### Calculated maximum gap near the Fermi level, substitution energy and change in volume per atom of cadmium-doped crystals

The maximum gap near the Fermi level, substitution energy and change in volume per atom of 7 cadmium-doped crystals were obtained from PBEsol calculations run in the unnamed code, and the results are tabulated here.

| crystal | crystal structure | defect | max. gap near the Fermi level (eV) | substitution energy (eV) | change in volume (%) |
|---|---|---|---|---|---|
| SiO2 | rutile | Cd-doped, cell of 48 atoms | 4.827 | 10.38 | 4.0 |
| MgGa2SiN4 | I-42m | Cd-doped, cell of 40 atoms | 2.406 | 3.70 | 1.8 |
| Mg2ZnO3 | P-3m1 | Cd-doped, cell of 36 atoms | 1.985 | 1.07 | 2.1 |
| Mg2GeO4 | spinel | Cd-doped, cell of 56 atoms | 2.700 | 4.14 | 1.5 |
| YScGaN3 | P3m1 | Cd-doped, cell of 24 atoms | 1.051 | 6.18 | 1.3 |
| CuBC4N4 | P-43m | Cd-doped, cell of 40 atoms | 2.905 | 2.29 | 4.0 |
| GaAl3N4 | Pm | Cd-doped, cell of 32 atoms | 2.877 | 5.80 | 2.7 |

No crystal in the table had a maximum gap near the Fermi level above that of Cd-doped SiO2, which was 4.827 eV, or below that of Cd-doped YScGaN3, which was 1.051 eV. Where the maximum gap near the Fermi level was larger, the change in volume per atom was usually larger too. The tendency did not hold for Cd-doped Mg2GeO4 and Cd-doped Mg2ZnO3. Cd-doped Mg2GeO4 had a maximum gap near the Fermi level of 2.700 eV and a change in volume per atom of 1.5 %, while Cd-doped Mg2ZnO3 had 1.985 eV and 2.1 %, so the larger maximum gap near the Fermi level came with the smaller change in volume per atom. Energies of the defects, all neutral, were given for atoms exchanged with the pure elements.